The table lists the shear modulus, longitudinal speed of sound, Poisson's ratio and band gap of 15 crystals that contain oxygen, calculated with PBEsol in VASP.

| crystal | structure | shear modulus (GPa) | longitudinal speed of sound (km/s) | Poisson's ratio | band gap (eV) |
|---|---|---|---|---|---|
| Zn4Te3O | P-43m | 18.1 | 3.8 | 0.3686 | 0.0 |
| ScGaCu2O4 | P-6m2 | 49.9 | 6.4 | 0.3534 | 0.9 |
| YSbO4 | I4_1/amd | 45.2 | 6.1 | 0.3452 | 2.3 |
| Cs2NiO2 | I4/mmm | 10.1 | 2.9 | 0.3269 | 1.0 |
| Zr3GeO8 | P-43m | 97.2 | 7.7 | 0.3172 | 4.0 |
| Ge3PbO8 | Immm | 81.7 | 6.4 | 0.3135 | 0.4 |
| BaSr2O3 | Cmcm | 40.5 | 5.0 | 0.2941 | 2.7 |
| LiNiO2 | P4/mmm | 100.2 | 7.9 | 0.2790 | 0.0 |
| ScAsO4 | Cmmm | 105.1 | 8.4 | 0.2748 | 0.8 |
| BaSrZrPdO6 | F-43m | 95.2 | 6.7 | 0.2641 | 1.3 |
| Li8SeO3 | Pm-3m | 35.5 | 6.7 | 0.2580 | 2.7 |
| Na3AgO | Pm-3m | 19.5 | 4.2 | 0.2397 | 0.3 |
| CsNbO3 | cubic perovskite | 118.4 | 7.2 | 0.2311 | 1.3 |
| Sr4Se3O | Pm-3m | 32.6 | 4.5 | 0.2306 | 1.8 |
| Ca6SiSnO2 | Fm-3m | 52.0 | 6.3 | 0.1746 | 0.0 |

CsNbO3 shows the highest shear modulus in the table (118.4 GPa), while Cs2NiO2 shows the lowest shear modulus (10.1 GPa). Crystals with a higher longitudinal speed of sound generally have a higher shear modulus as well. Take Li8SeO3 and Ca6SiSnO2. The longitudinal speed of sound of Li8SeO3 is higher, 6.7 km/s against 6.3 km/s, but its shear modulus, 35.5 GPa, is lower than that of Ca6SiSnO2, 52.0 GPa.